Computed outward shift of the neighbours, gap between filled and empty levels and maximum shift of a host atom across point defects in crystals that contain oxygen

This table brings together the outward shift of the neighbours, gap between filled and empty levels and maximum shift of a host atom of 9 point defects in crystals that contain oxygen. The numbers come from calculations with PBEsol in VASP 6.6.1.

| crystal | crystal structure | defect | mean outward shift of neighbours (Å) | gap between filled and empty levels (eV) | max. shift of a host atom (Å) |
|---|---|---|---|---|---|
| YScSi2O7 | C2 | O vacancy (site 3 of 4), cell of 32 atoms | −0.3 | 3.82 | 0.309 |
| ZrHfTi2O8 | P2 | Hf-on-Ti antisite (site 2 of 2), cell of 24 atoms | 0.1 | 3.28 | 0.121 |
| Zn2AlGa3O8 | R-3m | Al-on-Ga antisite, cell of 28 atoms | −0.1 | 2.87 | 0.063 |
| MgGa3InCdO8 | R3m | In-on-Ga antisite, cell of 28 atoms | 0.1 | 1.86 | 0.147 |
| Li8PbO6 | R-3 | O vacancy, cell of 29 atoms | 0.2 | 1.47 | 0.598 |
| ZrO2 | Pnma | Zr vacancy, cell of 23 atoms | 0.3 | 0.23 | 1.033 |
| Ti2SO | Imm2 | O vacancy, cell of 31 atoms | 0.1 | 0.11 | 0.117 |
| BaTiO3 | P4mm | Ti vacancy, cell of 39 atoms | 0.2 | 0.00 | 0.240 |
| KLiTa2O6 | R3 | Li-on-Ta antisite (site 2 of 2), cell of 30 atoms | 0.2 | 0.00 | 0.378 |

Among these crystals, the Zr vacancy in ZrO2 has the largest maximum shift of a host atom, at 1.033 Å, while the Al-on-Ga antisite in Zn2AlGa3O8 has the smallest maximum shift of a host atom, at 0.063 Å. The outward shift of the neighbours and the maximum shift of a host atom follow each other fairly well. A larger outward shift of the neighbours usually means a larger maximum shift of a host atom. An exception to this trend shows up with the Hf-on-Ti antisite in ZrHfTi2O8 and the O vacancy in YScSi2O7. Although the Hf-on-Ti antisite in ZrHfTi2O8 has the larger outward shift of the neighbours of the two (0.1 Å against −0.3 Å), its maximum shift of a host atom is smaller, at 0.121 Å against 0.309 Å.